Gap between filled and empty levels and outward shift of the neighbours for a set of selenium vacancies

Listed here are gap between filled and empty levels and outward shift of the neighbours for 11 selenium vacancies. They were obtained from calculations with tblite 0.8.0 at the GFN1-xTB level.

| crystal | crystal structure | defect | gap between filled and empty levels (eV) | mean outward shift of neighbours (Å) |
|---|---|---|---|---|
| ZrSe2 | Pca2_1 | Se vacancy (3-fold site), cell of 23 atoms | 0.00 | 0.12 |
| WMoSe4 | P-6m2 | Se vacancy (next to 3 W), cell of 23 atoms | 0.18 | -0.08 |
| WSe2 | P6_3/mmc | Se vacancy, cell of 23 atoms | 0.20 | -0.08 |
| W3MoSeS7 | P3m1 | Se vacancy, cell of 47 atoms | 0.23 | -0.10 |
| W2SeS3 | P3m1 | Se vacancy, cell of 23 atoms | 0.32 | -0.07 |
| W3MoSe7S | P3m1 | Se vacancy (site 7 of 7), cell of 35 atoms | 0.52 | -0.15 |
| W2Mo2Se5S3 | Pm | Se vacancy (site 2 of 5), cell of 23 atoms | 0.52 | -0.11 |
| W4Se7S | P3m1 | Se vacancy (site 4 of 7), cell of 35 atoms | 0.55 | -0.15 |
| WSeS | P-3m1 | Se vacancy (site 2 of 2), cell of 35 atoms | 0.62 | -0.12 |
| W4Se3S5 | P3m1 | Se vacancy (site 3 of 3), cell of 35 atoms | 0.79 | -0.13 |
| W2MoSe2S4 | Cm | Se vacancy (next to 1 Mo and 2 W), cell of 26 atoms | 0.93 | -0.09 |

The outward shift of the neighbours and the gap between filled and empty levels broadly move in opposite directions: a larger outward shift of the neighbours usually comes with a smaller gap between filled and empty levels. The tendency does not hold for the Se vacancy in W2MoSe2S4 compared with the Se vacancy in W3MoSe7S. With a larger outward shift of the neighbours (-0.09 Å, against -0.15 Å for the Se vacancy in W3MoSe7S), the Se vacancy in W2MoSe2S4 has a larger gap between filled and empty levels, 0.93 eV against 0.52 eV.